The table below lists the minimum optical phonon frequency and maximum zone-centre phonon frequency without LO shift of 8 crystals that contain phosphorus, which I calculated with r2SCAN in GPAW 26.7.0.

\begin{tabular}{lrr}
\hline
crystal & min. optical phonon at Γ (cm⁻¹) & max. phonon at Γ, no LO shift (cm⁻¹) \\
\hline
ZnPbP2 (I-42d) & 63.7 & 336 \\
Na3P (P6\_3/mmc) & 74.2 & 238 \\
AlGa3SbP3 (R3m) & 85.9 & 406 \\
BaPbPBr (Pmm2) & -37.2 & 269 \\
TaNbP2 (P-6m2) & 185.2 & 397 \\
SrPbPBr (Pmm2) & -30.8 & 285 \\
ZnCuP (half-Heusler) & 112.6 & 208 \\
In2AsP (R3m) & 49.5 & 307 \\
\hline
\end{tabular}

Of the crystals in the table, AlGa3SbP3 has the highest maximum zone-centre phonon frequency without LO shift (406 cm⁻¹) and ZnCuP the lowest (208 cm⁻¹). In this set, the maximum zone-centre phonon frequency without LO shift and the minimum optical phonon frequency appear to vary independently of each other. Negative numbers in the frequency column are not physical frequencies below zero. They stand for imaginary frequencies, and these indicate that the structure is unstable in this form.